### A look at minimum direct gaps across crystals of space group C2

Below you'll find the minimum direct gaps of 6 crystals of space group C2. Everything was calculated in Quantum ESPRESSO at the AM05 level. Before any of this, the crystal structures were relaxed using r2SCAN. Just to be clear, the mean atomic mass comes from the formula, not from the calculations.

```
crystal,minimum direct gap (eV),mean atomic mass (u)
La2TaNbO8,4.0,57
Y2TaNbO8,3.9,48
Li2In2SeS3,2.0,52
In2Au2SeS3,1.4,100
AlIn3As2P2,0.6,73
In2Ag2SeS3,0.2,78
```

Minimum direct gap and mean atomic mass mostly pull in opposite directions in this table. It doesn't hold for La2TaNbO8 compared with Y2TaNbO8. Its minimum direct gap is larger (4.0 eV against 3.9 eV), yet its mean atomic mass, at 57 u, is higher than that of Y2TaNbO8, at 48 u.